## Change in volume per atom and distance to the site's neighbours in point defects in crystals that contain iron

This table covers 12 point defects in crystals that contain iron. For each, it gives the change in volume per atom and distance to the site's neighbours. We calculated them with PET-OMAD-S in UPET 0.3.1.

| crystal | crystal structure | defect | change in volume (%) | mean distance to neighbours (Å) |
|---|---|---|---|---|
| BaFe2As2 | I4/mmm | P-doped, cell of 25 atoms | -0.8 | 2.1745 |
| CaFe2As2 | I4/mmm | 25% Ru | 3.2 | 2.3737 |
| Fe | Cmcm | 12.5% Co, +1.5% biaxial strain in the (10-10) plane | -0.1 | 2.4341 |
| BaAl9Fe2 | P6/mmm | 25% Cu | 0.7 | 2.5161 |
| FeTe2 | Pnnm | 12.5% Co | 0.2 | 2.5553 |
| LiFeP | P4/nmm | 25% Cu | -4.2 | 2.6582 |
| Nb4FeSi | P4/mcc | Sn-doped, cell of 24 atoms | 2.9 | 2.7619 |
| HfFe2MoSb2 | R3m | Zr-doped, cell of 24 atoms | 0.2 | 2.8261 |
| Zr2V3Fe | R-3m | 25% Sc | -0.3 | 2.9964 |
| ZrFePdSi2 | I-4m2 | Mo-doped, cell of 25 atoms | -1.6 | 3.0027 |
| Sc6FeSb2 | P-62m | Sn-doped, cell of 27 atoms | 0.2 | 3.0051 |
| BaFe2AsP | I4mm | Cs-doped, cell of 25 atoms | 2.3 | 3.6514 |

In this table, the distance to the site's neighbours of Cs-doped BaFe2AsP is the largest, at 3.6514 Å. That of P-doped BaFe2As2 is the smallest, at 2.1745 Å. There is no clear trend between the distance to the site's neighbours and the change in volume per atom among these crystals.